This table contains calculated band gap and maximum zone-centre phonon frequency without LO shift for 15 crystals that contain hafnium. Method: PBE. Code: Quantum ESPRESSO 7.5. Mean atomic masses are derived from the formulas, not from the calculations. Compared with measurement, band gaps from PBE are usually too small.

| crystal | structure | band gap (eV) | max. phonon at Γ, no LO shift (cm⁻¹) | mean atomic mass (u) |
|---|---|---|---|---|
| Zr3Hf | Cu3Au type | 0.0 | 169.3 | 113.0 |
| ZrHf3Se8 | P-4m2 | 0.2 | 228.8 | 104.9 |
| Hf2S | P6_3/mmc | 0.0 | 308.4 | 129.7 |
| ZrHfS4 | I-4m2 | 0.5 | 319.8 | 66.3 |
| HfS2 | I4_1/amd | 0.7 | 329.8 | 80.9 |
| Hf2Si2SeS | P4mm | 0.0 | 339.5 | 87.4 |
| Zr3HfS8 | P-4m2 | 0.9 | 364.4 | 59.1 |
| HfPbSO2 | P4/mmm | 1.5 | 454.3 | 89.9 |
| HfMo2Si2 | I4/mmm | 0.0 | 519.8 | 85.3 |
| MgHfO3 | cubic perovskite | 0.8 | 636.8 | 50.2 |
| HfO2 | Pa-3 | 4.0 | 671.7 | 70.2 |
| Ba2HfTiO6 | Amm2 | 2.9 | 684.4 | 59.7 |
| HfSiC2 | R3m | 1.3 | 765.6 | 57.6 |
| Y2Hf2O7 | Fd-3m | 3.3 | 772.8 | 58.8 |
| CaHfAl2O6 | P4/mmm | 2.3 | 811.5 | 36.9 |

Of the crystals listed, CaHfAl2O6 has the highest maximum zone-centre phonon frequency without LO shift (811.5 cm⁻¹) and Zr3Hf the lowest (169.3 cm⁻¹). Crystals with a higher mean atomic mass tend to have a lower maximum zone-centre phonon frequency without LO shift. An exception is HfPbSO2: its mean atomic mass is higher than that of ZrHfS4 (89.9 u against 66.3 u), yet its maximum zone-centre phonon frequency without LO shift is higher (454.3 cm⁻¹ against 319.8 cm⁻¹). Comparison of HfO2 with Zr3HfS8 gives a further exception. For mean atomic mass, HfO2 gives 70.2 u and Zr3HfS8 gives 59.1 u, so HfO2 has the higher mean atomic mass. For maximum zone-centre phonon frequency without LO shift, HfO2 gives 671.7 cm⁻¹ and Zr3HfS8 gives 364.4 cm⁻¹, so the maximum zone-centre phonon frequency without LO shift of HfO2 is higher. Although Zr3HfS8 and Y2Hf2O7 nearly agree in mean atomic mass, at 59.1 u and 58.8 u, their values of maximum zone-centre phonon frequency without LO shift are distinct: 364.4 cm⁻¹ and 772.8 cm⁻¹.